### Distance to the site's neighbours, gap between filled and empty levels and change in volume per atom: results for point defects in crystals that contain niobium

The table below lists distance to the site's neighbours, gap between filled and empty levels and change in volume per atom for 10 point defects in crystals that contain niobium, calculated with r2SCAN in the unnamed plane-wave code.

| crystal | crystal structure | defect | mean distance to neighbours (Å) | gap between filled and empty levels (eV) | change in volume (%) |
|---|---|---|---|---|---|
| NbInO4 | P2/c | Ga-doped, cell of 24 atoms | 2.037 | 3.73 | -3.110 |
| Nb3VC2 | P3m1 | 25% N | 2.164 | 0.00 | -0.998 |
| NbN | I4_1md | Ti-doped, cell of 36 atoms | 2.218 | 0.00 | -0.662 |
| KNbO3 | R3m | Ta-doped, cell of 45 atoms | 2.008 | 2.72 | -0.277 |
| Na2Nb4O11 | C2/m | Cu-doped, cell of 34 atoms | 2.347 | 1.34 | 0.067 |
| TaNbO5 | Pm | N-doped, cell of 28 atoms | 1.988 | 1.32 | 0.128 |
| LiNbO3 | R3c | Rh-doped, cell of 70 atoms | 2.258 | 1.47 | 0.978 |
| NbGa2SbO8 | Cm | Sn-doped, cell of 48 atoms | 2.055 | 0.00 | 2.368 |
| K2NbSbO6 | Pmm2 | Ba-doped, cell of 40 atoms | 2.823 | 0.00 | 2.982 |
| ScNbO4 | P2/c | La-doped, cell of 24 atoms | 2.388 | 3.94 | 4.429 |

No clear link between gap between filled and empty levels and distance to the site's neighbours appears in these data.